# Computed minimum direct gaps for crystals that contain aluminium

In the following table, 14 crystals that contain aluminium are compared by their minimum direct gaps, as calculated with revPBE in GPAW 26.7.0. The geometries come from an earlier relaxation with PBE. Values of the mean atomic mass come from the chemical formula alone and are not outputs of the calculations.

| crystal | mean atomic mass (u) | minimum direct gap (eV) |
|---|---|---|
| InAlSb2 (P-4m2) | 96.33 | 0.4 |
| AlIn3O6 (Cm) | 46.74 | 1.1 |
| AlGa2InP4 (Cm) | 50.64 | 1.1 |
| Al2CdSe4 (spinel) | 68.89 | 1.4 |
| AlIn3O6 (R3) | 46.74 | 1.7 |
| AlGa4P5 (Imm2) | 46.07 | 1.9 |
| Al5GaP6 (Cm) | 32.54 | 2.1 |
| AlGa2N3 (Imm2) | 34.74 | 2.4 |
| AlGa3O6 (Cm) | 33.21 | 2.6 |
| AlGa2InO6 (R3) | 37.72 | 2.6 |
| AlGaBN3 (P3m1) | 24.92 | 3.2 |
| Y3AlO6 (Cm) | 38.97 | 3.7 |
| LaLuAl2O6 (P-3m1) | 46.38 | 3.7 |
| LaScAl2O6 (P-3m1) | 33.38 | 4.0 |

Of the crystals listed, LaScAl2O6 has the largest minimum direct gap, at 4.0 eV, and InAlSb2 has the smallest, at 0.4 eV. In most cases, a crystal with a larger minimum direct gap than another has the lower mean atomic mass of the two. Compared with Al5GaP6, LaLuAl2O6 has a larger minimum direct gap (3.7 eV versus 2.1 eV) but a higher mean atomic mass (46.38 u versus 32.54 u), contrary to the general pattern. For the 5 crystals that contain indium, the mean minimum direct gap comes to 1.4 eV, whereas the other crystals average 2.8 eV.